### Crystals that contain cobalt: elastic constant C11, minimum optical phonon frequency, elastic constant C12 and elastic constant C13

The table lists 10 crystals that contain cobalt with their elastic constant C11, minimum optical phonon frequency, elastic constant C12 and elastic constant C13. All values come from PBE calculations run in SIESTA.

| crystal | structure | C11 (GPa) | min. optical phonon at Γ (cm⁻¹) | C12 (GPa) | C13 (GPa) |
|---|---|---|---|---|---|
| CoAuSe2 | R3m | 83.1 | 19 | 110.71 | 64 |
| In3CoCu | P3m1 | 134.0 | 98 | 70.76 | 47 |
| CdCoO2 | P-4m2 | 165.9 | 88 | 107.16 | 113 |
| Al3Co | P4/mmm | 218.0 | 98 | 71.31 | 67 |
| NbAlCoRu | P4mm | 268.7 | 160 | 173.39 | 146 |
| Co3PtSi4 | R3 | 321.6 | 115 | 157.31 | 156 |
| NbCoRu2 | P4/mmm | 357.5 | 133 | 202.58 | 215 |
| TaCo2Ru | P4/mmm | 362.6 | 132 | 233.48 | 189 |
| TaCo2Rh | P4/mmm | 385.8 | 131 | 202.34 | 182 |
| CoRu2W | P4/mmm | 456.5 | 121 | 210.34 | 247 |

NbAlCoRu has the highest minimum optical phonon frequency here, 160 cm⁻¹. CoAuSe2 has the lowest, 19 cm⁻¹. Put the minimum optical phonon frequency next to the elastic constant C12. Where the minimum optical phonon frequency is higher, the elastic constant C12 is mostly higher as well. NbAlCoRu and CoRu2W break the pattern. The minimum optical phonon frequency of NbAlCoRu is higher: 160 cm⁻¹ against 121 cm⁻¹. But its elastic constant C12 is lower: 173.39 GPa against 210.34 GPa.